For 11 crystals of four elements, we calculated the mean nearest-neighbour distances with PBE, using Quantum ESPRESSO 7.5, and the results are collected in the table below. Unlike the other columns, the mean atomic mass comes from the formula rather than from the calculations.

\begin{tabular}{lrrr}
\hline
crystal & structure & mean nearest-neighbour distance (Å) & mean atomic mass (u) \\
\hline
Ge2BiSbTe5 & P1 & 2.86 & 123.8 \\
Zr3Ru2WSi3 & Amm2 & 2.59 & 82.7 \\
KNbCu2Se4 & Ama2 & 2.57 & 71.9 \\
Ga2Sb3AsP4 & R3m & 2.51 & 70.4 \\
Al4SbAsP2 & Amm2 & 2.45 & 45.8 \\
BaTi2PbO6 & Fm-3m & 2.16 & 53.6 \\
AlGaAsN & P3m1 & 2.11 & 46.4 \\
BaSrTi2O6 & R3m & 2.05 & 41.7 \\
TaNb2VO8 & Cmmm & 2.00 & 45.5 \\
MgPd3N3F3 & Pm & 1.92 & 44.3 \\
V2CdP4O14 & P-1 & 1.61 & 26.8 \\
\hline
\end{tabular}

- The mean atomic mass and the mean nearest-neighbour distance largely move together, so a higher mean atomic mass mostly comes with a larger mean nearest-neighbour distance.
- The trend does not hold for BaTi2PbO6 and Al4SbAsP2. Although the mean atomic mass of BaTi2PbO6, 53.6 u, is higher than that of Al4SbAsP2, 45.8 u, its mean nearest-neighbour distance is smaller, at 2.16 Å against 2.45 Å.
- The values of the mean nearest-neighbour distance span from 1.61 Å, found for V2CdP4O14, to 2.86 Å, found for Ge2BiSbTe5.